## Results for point defects in crystals that contain oxygen: gap between filled and empty levels and maximum atomic spin moment

This report covers 9 point defects in crystals that contain oxygen. For each of them I calculated the gap between filled and empty levels and maximum atomic spin moment with r2SCAN+D3(BJ) in VASP, and the table gives the values. The crystal structures used here had already been relaxed with r2SCAN before I ran these calculations.

```
crystal      crystal structure                                      defect  gap between filled and empty levels (eV)  max. spin moment of an atom (μB)
Mg3ZnO4                   Cmmm  Mg vacancy (site 1 of 2), cell of 31 atoms                                     0.000                             0.230
Na2MgC2O6                  R-3                  Hg-doped, cell of 44 atoms                                     0.617                             0.421
ZnI2O6                    P2_1                                    12.5% Si                                     0.317                             0.235
Mg2Sn3O8                P6_3mc  Mg vacancy (4-fold site), cell of 25 atoms                                     0.705                             0.557
Al2O3                      R3m  Al vacancy (5-fold site), cell of 34 atoms                                     0.000                             0.520
Rb2Al2As2O7               Imm2                                     14.3% N                                     1.449                             0.566
BeO                   wurtzite                   P-doped, cell of 72 atoms                                     0.000                             0.340
K2PO3F                    Pnma   K vacancy (7-fold site), cell of 27 atoms                                     0.000                             0.096
CaSeO4                  I4_1/a                Se vacancy, cell of 23 atoms                                     0.886                             0.491
```

As far as I can see, the maximum atomic spin moment tends to follow the gap between filled and empty levels: where the gap between filled and empty levels is larger, the maximum atomic spin moment is usually larger too. I note an exception in ZnI2O6 with 12.5% Si compared with the Al vacancy in Al2O3: its gap between filled and empty levels is larger (0.317 eV versus 0.000 eV), while its maximum atomic spin moment is smaller (0.235 μB versus 0.520 μB).